Lattice parameter a and density, computed for crystals of space group I4/mmm that contain phosphorus

Below you'll find the lattice parameter a and density of 12 crystals of space group I4/mmm that contain phosphorus. Everything was calculated in CP2K 2026.2 at the PBE level. Just to be clear, the mean atomic mass comes from the formula, not from the calculations.

| crystal | mean atomic mass (u) | a (Å) | density (g/cm³) |
|---|---|---|---|
| LiMg2P2 | 23.50 | 4.3414 | 1.89 |
| YCu2PS2 | 51.85 | 3.9100 | 4.12 |
| LiCu2P2 | 39.20 | 3.9203 | 4.44 |
| LiCd2P2 | 58.74 | 4.3161 | 4.50 |
| CaNi2P2 | 43.88 | 3.9356 | 5.02 |
| CaPd2P2 | 62.97 | 4.2051 | 6.09 |
| YNi2P2 | 53.65 | 3.8890 | 6.26 |
| In3Sb2P | 103.16 | 4.2278 | 6.37 |
| LaFe2P2 | 62.51 | 3.8238 | 6.47 |
| LaCo2P2 | 63.74 | 3.8207 | 6.57 |
| LaNi2P2 | 63.65 | 4.0132 | 6.71 |
| LaPd2P2 | 82.74 | 4.2386 | 7.64 |

If you try to line up density against lattice parameter a here, no pattern really shows up. Take the 3 crystals that contain lithium: mean lattice parameter a 4.1926 Å. The others: mean lattice parameter a 4.0071 Å.